This table collects calculated elastic constants C44 for 9 crystals that contain cobalt. The method throughout is MACE-MPA-0, and the program is MACE. The mean atomic mass is given from the formula of each crystal. No calculation of the structure enters it.

| crystal | structure | C44 (GPa) | mean atomic mass (u) |
|---|---|---|---|
| CoCuPt | P6_3/mmc | 14.87 | 105.9 |
| CoNiPtSi6 | I4mm | 40.83 | 53.5 |
| Mn3Co3Sb2As | P-62m | 46.52 | 73.3 |
| Co3Ni4Cu | P3m1 | 65.29 | 59.4 |
| ZrCo6Si3Ge3 | P-6m2 | 85.79 | 57.5 |
| CoNiWSi6 | P3m1 | 86.49 | 52.2 |
| MnCoRhGe | F-43m | 91.61 | 72.4 |
| FeCo3Cu3W | P-4m2 | 113.19 | 75.9 |
| Fe2CoNi2 | I4/mmm | 121.69 | 57.6 |

Of the crystals listed, Fe2CoNi2 has the highest elastic constant C44, at 121.69 GPa, and CoCuPt has the lowest elastic constant C44, at 14.87 GPa. Knowing the elastic constant C44 of a crystal here tells one little about its mean atomic mass.

The calculations say nothing about whether each of these crystals can actually be made, and some of them exist only on paper.